This table covers 12 crystals of three elements. For each, it gives the maximum atomic spin moment, Fermi velocity and density of states near the Fermi level, calculated with r2SCAN in VASP. Structural relaxation was done separately, with PBEsol.

\begin{tabular}{lrrrr}
\hline
crystal & structure & max. spin moment of an atom (μB) & mean Fermi velocity (×10⁵ m/s) & DOS within 0.2 eV of the Fermi level (states/eV per atom) \\
\hline
MnNi2Pd & R3m & 3.61 & 3.2 & 0.91 \\
Co2NiRu & P-6m2 & 1.75 & 3.0 & 0.96 \\
CdFeO2 & P4/mmm & 3.40 & 3.8 & 0.35 \\
CrCdSe2 & R3m & 3.73 & 3.2 & 0.50 \\
FeCo2Pt & Pmmm & 2.90 & 3.3 & 0.82 \\
Mn2SbAs & P-6m2 & 3.36 & 4.8 & 0.49 \\
CrCdS2 & R3m & 3.66 & 2.9 & 0.49 \\
CoNiPd2 & Pmmm & 2.15 & 3.2 & 0.98 \\
FePd2Pt & Pmmm & 3.37 & 3.9 & 0.74 \\
LiGdAg2 & P4/mmm & 7.02 & 5.9 & 0.53 \\
CoNi2Pd & P2/m & 2.01 & 3.3 & 0.92 \\
FeNi2Pd & R3m & 2.99 & 3.4 & 0.93 \\
\hline
\end{tabular}

Density of states near the Fermi level and maximum atomic spin moment mostly run in opposite directions. A higher density of states near the Fermi level usually comes with a smaller maximum atomic spin moment. An exception is LiGdAg2. Its density of states near the Fermi level of 0.53 states/eV per atom is higher than the 0.35 states/eV per atom of CdFeO2. Its maximum atomic spin moment of 7.02 μB is larger than the 3.40 μB of CdFeO2.

Another exception involves MnNi2Pd and Mn2SbAs. MnNi2Pd has the higher density of states near the Fermi level, with 0.91 states/eV per atom compared with 0.49 states/eV per atom for Mn2SbAs. Even so, its maximum atomic spin moment of 3.61 μB is larger than the 3.36 μB of Mn2SbAs. On average, the density of states near the Fermi level is 0.94 states/eV per atom for the 5 crystals that contain nickel. For the rest, it is 0.56 states/eV per atom.